**Point defects in crystals that contain phosphorus: distance to the site's neighbours and change in volume per atom**

We compute the distance to the site's neighbours and change in volume per atom of 10 point defects in crystals that contain phosphorus with PET-OMat-S, using UPET, and collect the results in the table.

| crystal | crystal structure | defect | mean distance to neighbours (Å) | change in volume (%) |
|---|---|---|---|---|
| In4SbP3 | P-43m | N-doped, cell of 32 atoms | 2.275 | -2.9 |
| In3AsP2 | Cm | 8.33% Ru | 2.335 | -2.5 |
| FeP | Pnma | Se-doped, +4.5% biaxial strain in the (001) plane, cell of 32 atoms | 2.396 | 0.3 |
| RuP4 | P-1 | Ir-doped, cell of 30 atoms | 2.408 | 0.3 |
| Co2PBr | P-6m2 | 25% Fe | 2.497 | 1.5 |
| NiMoP2 | P6_3/mmc | Nb-doped, cell of 32 atoms | 2.581 | 0.6 |
| Al2In3As4P | R3m | Se-doped, cell of 30 atoms | 2.635 | 0.6 |
| SrLiIn3P4 | P-43m | 8.33% Cd | 2.682 | 0.1 |
| Hg2PI | R3m | 14.3% Se | 2.819 | 2.1 |
| Ga2InSb2P | P3m1 | Te-doped, cell of 24 atoms | 2.836 | 1.4 |

Crystals with a larger distance to the site's neighbours mostly have a larger change in volume per atom as well. SrLiIn3P4 with 8.33% Cd and Co2PBr with 25% Fe run against this tendency: SrLiIn3P4 with 8.33% Cd has the larger distance to the site's neighbours of the two (2.682 Å against 2.497 Å), yet its change in volume per atom, 0.1 %, is smaller than that of Co2PBr with 25% Fe, 1.5 %. The change in volume per atom ranges from -2.9 % for N-doped In4SbP3 to 2.1 % for Hg2PI with 14.3% Se.